I calculated the distance to the site's neighbours and change in volume per atom of 18 point defects in crystals that contain yttrium with PET-OMat-S, using UPET 0.3.1, and collected the results in the following table.

| crystal | crystal structure | defect | mean distance to neighbours (Å) | change in volume (%) |
|---|---|---|---|---|
| LaYAl2O6 | R32 | Zr-doped, cell of 40 atoms | 2.1513 | -0.58 |
| YInN2 | Cmmm | 6.25% C | 2.4008 | 0.83 |
| YSc2InN4 | R-3m | 25% C | 2.3625 | 2.61 |
| Y4MgZnS8 | F-43m | 12.5% P | 2.3486 | 0.67 |
| YZnCuP2 | P3m1 | Sr-doped, cell of 30 atoms | 3.1403 | 1.62 |
| YAl2N3 | P2_1/m | C-doped, cell of 24 atoms | 2.2577 | 1.13 |
| YScGaN3 | P3m1 | C-doped, cell of 24 atoms | 2.2383 | 0.94 |
| YMg2B6 | Cmmm | Lu-doped, cell of 36 atoms | 2.5869 | -0.75 |
| YNi2B2C | I4/mmm | La-doped, cell of 30 atoms | 2.6124 | 1.64 |
| Y2Hf2O7 | Fd-3m | Bi-doped, cell of 44 atoms | 2.3104 | 3.09 |
| YNi2 | cubic Laves | Co-doped, cell of 24 atoms | 2.5215 | -0.16 |
| YHSe | P-6m2 | Hf-doped, +0.5% biaxial strain in the (0001) plane, cell of 24 atoms | 2.0327 | -1.19 |
| YPtSb | half-Heusler | Ag-doped, cell of 48 atoms | 2.9159 | 0.39 |
| YB6 | Pm-3m | Ga-doped, cell of 28 atoms | 2.0162 | 6.67 |
| YScInN3 | Cm | S-doped, cell of 24 atoms | 2.5513 | 4.48 |
| YRh | CsCl type | 25% Ir | 2.9705 | -0.15 |
| NaLiY2S4 | C2/m | 25% Hf | 2.6017 | -3.64 |
| Y2PF3 | Cmmm | Si-doped, cell of 24 atoms | 2.8554 | 1.99 |

The distance to the site's neighbours and the change in volume per atom did not appear to be related in any clear way. The largest distance to the site's neighbours in the table was found for Sr-doped YZnCuP2, at 3.1403 Å, while the smallest distance to the site's neighbours was that of Ga-doped YB6, at 2.0162 Å.